Calculated surface energy, work function and mean nearest-neighbour distance for films with (10-10) faces

We run r2SCAN calculations in the unnamed code on 12 films with (10-10) faces and collect their surface energy, work function and mean nearest-neighbour distance in the table below.

| crystal | crystal structure | film | surface energy (J/m²) | work function (eV) | mean nearest-neighbour distance (Å) |
|---|---|---|---|---|---|
| Ta2C(10-10) | CdI2 type | 10.7 Å | 3.89 | 3.674 | 2.1526 |
| Ru(10-10) | hcp | 11.6 Å | 3.22 | 4.803 | 2.6190 |
| TaNb5N6(10-10) | P-62m | 4.4 Å | 3.21 | 3.828 | 2.1121 |
| Ir3W(10-10) | P6_3/mmc | 19.0 Å | 3.20 | 5.076 | 2.6880 |
| Ti2O(10-10) | CdI2 type | 10.3 Å | 2.96 | 3.759 | 2.0798 |
| Ti2GaC(10-10) | P6_3/mmc | 13.2 Å | 2.75 | 3.817 | 2.2494 |
| PtRh(10-10) | R-3m | 3.9 Å | 2.22 | 5.278 | 2.6279 |
| Ni2Cu7(10-10) | P-31m | 7.5 Å | 2.13 | 4.297 | 2.4200 |
| Pt2Si(10-10) | P-62m | 16.9 Å | 1.60 | 5.144 | 2.4086 |
| Pd(10-10) | hcp | 9.4 Å | 1.49 | 5.155 | 2.6827 |
| MnInCu4(10-10) | P6_3mc | 4.2 Å | 1.37 | 4.194 | 2.5202 |
| Li2Ga4PtRh(10-10) | R-3m | 6.3 Å | 1.15 | 4.164 | 2.5557 |

Of all these crystals, Ta2C(10-10) shows the smallest work function at 3.674 eV, while PtRh(10-10) reaches 5.278 eV, the largest work function here. The table shows a clear tendency. Crystals whose work function is larger mostly have a mean nearest-neighbour distance that is larger too. Compare Pt2Si(10-10) with Li2Ga4PtRh(10-10). With 5.144 eV against 4.164 eV, Pt2Si(10-10) has the larger work function, yet its mean nearest-neighbour distance of 2.4086 Å comes out smaller than the 2.5557 Å we find for Li2Ga4PtRh(10-10). The same thing happens with PtRh(10-10) and Ir3W(10-10). Going from Ir3W(10-10) to PtRh(10-10), the work function rises from 5.076 eV to 5.278 eV, and still the mean nearest-neighbour distance of PtRh(10-10), at 2.6279 Å, is smaller than the 2.6880 Å of Ir3W(10-10). The 3 crystals that contain platinum have a mean work function of 4.862 eV, and the others have one of 4.289 eV.